# Mean nearest-neighbour distance and density of crystals that contain molybdenum

This table presents the mean nearest-neighbour distance and density of 10 crystals that contain molybdenum. The values were computed with PBEsol using VASP 6.6.1. Unlike the other columns, the mean atomic mass is determined by the formula alone and was not calculated.

```
crystal    structure  mean nearest-neighbour distance (Å)  density (g/cm³)  mean atomic mass (u)
Ru2MoSi6      I4/mmm                                2.508              6.6                    52
La2TiMoN4      P-6m2                                2.239              7.9                    60
Ta3MoS6           R3                                2.423              8.0                    83
Ti3Co8Mo         R3m                                2.433              8.4                    59
HfMoAs4           Cm                                2.596              8.9                    96
Ti2PtMo      Heusler                                2.689             10.7                    97
HfMo2N3         Immm                                2.130             10.8                    69
RuMo            Amm2                                2.667             11.3                    99
Co3Ir5Mo8       Fmm2                                2.644             14.3                   119
W2Mo            Fmmm                                2.725             16.4                   155
```

- A higher mean atomic mass is usually accompanied by a higher density in this table.
- An exception is HfMoAs4 compared with HfMo2N3. Its mean atomic mass is higher: 96 u versus 69 u. Its density is lower: 8.9 g/cm³ versus 10.8 g/cm³.
- Because each atom of HfMoAs4 occupies 17.90 Å³, compared with 10.56 Å³ in HfMo2N3, HfMoAs4 is less dense even though its atoms are heavier.